Young's modulus, maximum zone-centre phonon frequency without LO shift and Poisson's ratio of crystals of space group P-6m2

The table below lists the Young's modulus, maximum zone-centre phonon frequency without LO shift and Poisson's ratio of 7 crystals of space group P-6m2, calculated with MACE-MPA-0+D3(BJ) in MACE 0.3.16.

| crystal | Young's modulus (GPa) | max. phonon at Γ, no LO shift (cm⁻¹) | Poisson's ratio |
|---|---|---|---|
| Ga2TeSe | 48.06 | 267.0 | 0.2422 |
| AlGaIn2S6 | 86.17 | 432.6 | 0.3429 |
| Y4As2S3 | 69.85 | 355.9 | 0.3344 |
| Y4As2Se3 | 40.73 | 229.1 | 0.3672 |
| AlGaIn2Se6 | 42.88 | 335.6 | 0.3950 |
| LuSc2AlO6 | 178.19 | 782.3 | 0.3232 |
| Y4As2O3 | 58.23 | 495.2 | 0.4054 |

The maximum zone-centre phonon frequency without LO shift is highest for LuSc2AlO6, where it reaches 782.3 cm⁻¹, and lowest for Y4As2Se3, where it comes to 229.1 cm⁻¹. In most cases, a crystal with a higher maximum zone-centre phonon frequency without LO shift also has a higher Young's modulus, though this should be read as a tendency rather than a strict rule.

Looking closely, AlGaIn2Se6 and Ga2TeSe do not fit the pattern. The maximum zone-centre phonon frequency without LO shift is 335.6 cm⁻¹ for AlGaIn2Se6 and 267.0 cm⁻¹ for Ga2TeSe, while the Young's modulus is 42.88 GPa for AlGaIn2Se6 and 48.06 GPa for Ga2TeSe, so the Young's modulus of AlGaIn2Se6 is lower. Splitting the table into the 3 crystals that contain selenium and those that do not, we find mean values of the maximum zone-centre phonon frequency without LO shift of 277.2 cm⁻¹ and 516.5 cm⁻¹ respectively.